### Data brief: elastic constant C33 and mean nearest-neighbour distance of crystals of the CdI2 type

Below are 11 crystals of the CdI2 type with their elastic constant C33 and mean nearest-neighbour distance. All values were calculated with vdW-DF-cx using SIESTA.

```
crystal  C33 (GPa)  mean nearest-neighbour distance (Å)
MgI2            24                                 2.94
HfTe2           49                                 2.88
SnSe2           31                                 2.76
PtTe2           59                                 2.73
ZrSe2           51                                 2.69
HfSe2           46                                 2.67
GeSe2           35                                 2.61
ZrS2            45                                 2.56
HfS2            41                                 2.54
MgCl2           21                                 2.53
NbS2            60                                 2.48
```

The elastic constant C33 of NbS2 is the highest in the table, at 60 GPa, and that of MgCl2 the lowest, at 21 GPa. In this table the elastic constant C33 and the mean nearest-neighbour distance show no clear relation. Along the series HfS2 41 GPa, HfSe2 46 GPa, HfTe2 49 GPa, where one element moves down its group, the elastic constant C33 rises at every step.